Density, mean nearest-neighbour distance and formation energy for a set of crystals that contain silver

In this exercise we work with 8 crystals that contain silver, whose density, mean nearest-neighbour distance and formation energy were computed at the r2SCAN level in the unnamed plane-wave code. The mean atomic mass is not a calculated result: it follows directly from the formula.

```
crystal	structure	density (g/cm³)	mean atomic mass (u)	mean nearest-neighbour distance (Å)	formation energy (eV/atom)
Ag2Sn	antifluorite	8.2	111.5	2.80	0.183
MgHfTlAg	F-43m	10.5	128.8	2.98	0.045
MgZnAg	Cmcm	6.1	65.9	2.62	0.018
In2CuAg4Pd	Pmm2	10.1	103.9	2.81	-0.108
GaAgTe2	P3m1	6.6	108.2	2.76	-0.139
GaAgBrN	R3m	6.5	67.9	2.17	-0.271
Al8Ag3Au4Pt	P1	9.4	95.2	2.59	-0.342
LaAl3Ag	I4mm	5.2	65.5	2.71	-0.474
```

The mean nearest-neighbour distance ranges from 2.17 Å for GaAgBrN up to 2.98 Å for MgHfTlAg. If the rows are compared pairwise, the one with the larger mean nearest-neighbour distance usually also has the higher mean atomic mass. Against the tendency, LaAl3Ag combines a larger mean nearest-neighbour distance than GaAgBrN (2.71 Å against 2.17 Å) with a mean atomic mass that is lower (65.5 u against 67.9 u). Both MgZnAg and Al8Ag3Au4Pt have close values of mean nearest-neighbour distance (2.62 Å and 2.59 Å), yet MgZnAg has a mean atomic mass of 65.9 u and Al8Ag3Au4Pt one of 95.2 u.